Table of band gap and mean nearest-neighbour distance for crystals of space group Cm that contain sulfur

Below are band gap and mean nearest-neighbour distance for 13 crystals of space group Cm that contain sulfur. Every value is a calculated result. The calculations used rev-vdW-DF2 and were run in VASP 6.6.1.

| crystal | band gap (eV) | mean nearest-neighbour distance (Å) |
|---|---|---|
| BiSbS3 | 0.610 | 2.58 |
| PbTe3S | 0.000 | 2.86 |
| MnNi2SnS6 | 0.000 | 2.21 |
| Ga6Se5S | 0.776 | 2.44 |
| NbW3SeS7 | 0.000 | 2.43 |
| GaIn7S8 | 0.588 | 2.50 |
| MoGeSe2S2 | 0.000 | 2.44 |
| W2Se3S | 0.970 | 2.48 |
| W2Te3S | 0.843 | 2.57 |
| GaSb3Te2S4 | 0.466 | 2.62 |
| Hf2MoTe3S3 | 0.000 | 2.59 |
| Sn8Te5S3 | 0.513 | 2.78 |
| ZrHf2Te5S | 0.000 | 2.76 |

No clear tendency links the mean nearest-neighbour distance to the band gap in these data. For W2Te3S the mean nearest-neighbour distance is 2.57 Å, and for Hf2MoTe3S3 it is 2.59 Å. These are close. The band gap is 0.843 eV and 0.000 eV, which is a clear difference.